Using VASP 6.6.1 and r2SCAN+rVV10, we determined the minimum direct gaps of 9 crystals of space group I4/mmm that contain oxygen. The table summarizes these results. Structural relaxation had been performed beforehand with PBEsol. Unlike the other columns, the mean atomic mass was derived from the formula rather than calculated.

```
crystal       mean atomic mass (u)  minimum direct gap (eV)
Zr2HfO6                         51                     4.19
Zr4HfO10                        47                     4.00
Sr2SnO4                         51                     3.98
Li2La2Ti3O10                    35                     2.64
Ta2O5                           63                     2.09
Zr4TiO10                        38                     1.91
CsAgO                           86                     1.77
Nb2O5                           38                     1.42
Zr4GeO10                        40                     0.87
```

Of the crystals listed, Zr2HfO6 had the largest minimum direct gap (4.19 eV) and Zr4GeO10 the smallest (0.87 eV). The mean atomic mass and the minimum direct gap did not follow each other in any evident way.